C-axis Drude plasma energy, c-axis product of resistivity and mean free path, elastic constant C33 and transverse speed of sound of crystals that contain germanium

The table lists the c-axis Drude plasma energy, c-axis product of resistivity and mean free path, elastic constant C33 and transverse speed of sound of 16 crystals that contain germanium. All values were calculated with r2SCAN in the unnamed plane-wave code.

| crystal | structure | c-axis Drude plasma energy (eV) | c-axis product of resistivity and mean free path (×10⁻¹⁶ Ω m²) | C33 (GPa) | transverse speed of sound (km/s) |
|---|---|---|---|---|---|
| MoSiGe | P4/nmm | 2.42 | 53.269 | 428.2 | 4.697 |
| WMoSi2Ge2 | P4mm | 2.57 | 53.193 | 462.6 | 4.350 |
| WSiGe | P4/nmm | 2.89 | 41.397 | 460.9 | 4.027 |
| TiRuGe | P4/nmm | 2.96 | 26.811 | 265.6 | 2.780 |
| RuSiGe | P4/nmm | 4.11 | 21.609 | 360.8 | 3.490 |
| SrPdGe3 | I4mm | 4.14 | 21.059 | 124.1 | 2.248 |
| Ru2SiGe | P4/mmm | 5.23 | 19.443 | 463.2 | 3.224 |
| TaNbGe | P3m1 | 4.29 | 17.982 | 273.2 | 1.857 |
| LaMg2Ge2 | P-3m1 | 4.14 | 16.310 | 88.3 | 2.570 |
| LaCd2Ge2 | P-3m1 | 4.67 | 15.412 | 96.0 | 1.909 |
| LaSi2Ge2 | P-3m1 | 4.95 | 14.521 | 117.8 | 2.383 |
| W2SiGe | P-6m2 | 4.59 | 13.592 | 420.4 | 3.047 |
| TaRuGe | P4/nmm | 4.42 | 12.612 | 407.4 | 2.395 |
| ZrTaGe2 | P4/mmm | 4.78 | 12.166 | 334.7 | 2.702 |
| HfNbGe2 | P4/mmm | 4.81 | 11.450 | 317.9 | 2.587 |
| Mo2GeC | P-6m2 | 5.08 | 9.998 | 495.9 | 4.126 |

The elastic constant C33 mostly follows the transverse speed of sound. A higher transverse speed of sound usually comes with a higher elastic constant C33. Compare LaMg2Ge2 with TaNbGe. With 2.570 km/s against 1.857 km/s, LaMg2Ge2 has the higher transverse speed of sound. Its elastic constant C33, however, is lower, at 88.3 GPa against 273.2 GPa. TiRuGe and TaRuGe form a further exception. For TiRuGe the transverse speed of sound is 2.780 km/s and for TaRuGe it is 2.395 km/s, so TiRuGe has the higher transverse speed of sound. Even so, the elastic constant C33 of TiRuGe, 265.6 GPa, is lower than that of TaRuGe, 407.4 GPa. With 2.570 km/s and 2.587 km/s, LaMg2Ge2 and HfNbGe2 have almost equal transverse speeds of sound. Their elastic constants C33, 88.3 GPa and 317.9 GPa, are clearly apart. Crystals that contain lanthanum, 3 in all, average 100.7 GPa in elastic constant C33, against 370.4 GPa for the rest. The elastic constant C33 is highest for Mo2GeC, at 495.9 GPa, and lowest for LaMg2Ge2, at 88.3 GPa.